Band gap, ionisation energy and electron affinity for a set of films with (001) faces

GPAW was used to compute the band gap, ionisation energy and electron affinity of 14 films with (001) faces with PBE0@PBE. The table collects the results. These calculations start from structures that were already relaxed with PBE.

```
crystal      crystal structure                     film  band gap (eV)  ionisation energy (eV)  electron affinity (eV)
MgF2(001)                 Pa-3                    5.0 Å           8.66                  10.562                   1.904
SiO2(001)             P4_12_12                    8.8 Å           6.27                   9.925                   3.656
GeO2(001)                 Pbcn                    9.7 Å           4.73                   9.312                   4.587
YNbO4(001)                P2/c                    8.0 Å           6.26                   8.790                   2.530
ZrHfO4(001)             P2_1/c                   10.8 Å           6.08                   8.123                   2.039
TaNO(001)               P2_1/c                   10.3 Å           3.81                   8.040                   4.228
AgCl(001)            rock salt                    8.4 Å           3.38                   7.134                   3.751
SrI2(001)                 Pnma                   17.0 Å           4.62                   7.033                   2.410
SnS2(001)                Fd-3m                   10.6 Å           2.48                   7.024                   4.541
SnF2(001)             P4_12_12                   10.7 Å           5.09                   6.810                   1.716
TlCl(001)            rock salt                   13.1 Å           4.62                   6.614                   1.994
RuTe2(001)                Pa-3                   12.9 Å           1.56                   5.792                   4.235
SiGe(001)                 C2/m         10.2 Å, H-capped           2.50                   5.543                   3.042
BaSrS2(001)                  –  12 Å, Ba at the surface           3.92                   4.866                   0.947
```

- The band gap ranges from 1.56 eV for RuTe2(001) up to 8.66 eV for MgF2(001).
- The ionisation energy and the band gap tend to rise together. Where the ionisation energy is higher, the band gap is usually larger too.
- Not every crystal fits. TaNO(001) has a higher ionisation energy than SnF2(001), 8.040 eV against 6.810 eV. Yet its band gap is smaller, 3.81 eV against 5.09 eV.
- Likewise, compare SnS2(001) with BaSrS2(001). The ionisation energy is 7.024 eV for SnS2(001) and 4.866 eV for BaSrS2(001). The band gap is 2.48 eV for SnS2(001) and 3.92 eV for BaSrS2(001). Here the crystal with the higher ionisation energy has the band gap that is smaller.